I calculated the entropy at 298 K, minimum direct gap, elastic constant C11 and Young's modulus of 7 crystals that contain sodium with LDA in VASP 6.6.1 and list the results in the table below.

```
crystal	structure	entropy at 298 K (J/(K·mol of atoms))	minimum direct gap (eV)	C11 (GPa)	Young's modulus (GPa)
NaCoO2	R-3m	14.4	0.91	366.6	255
NaYSe2	R-3m	36.5	2.58	99.5	72
NaInO2	R-3m	21.2	2.23	243.3	161
Na2S	antifluorite	30.8	2.50	61.0	50
NaYS2	R-3m	29.5	2.86	119.9	86
Na3Sb	Fm-3m	41.9	0.59	30.7	34
NaRhO2	R-3m	17.0	1.41	309.5	194
```

Sorting the crystals by Young's modulus gives exactly the same order as sorting them by elastic constant C11.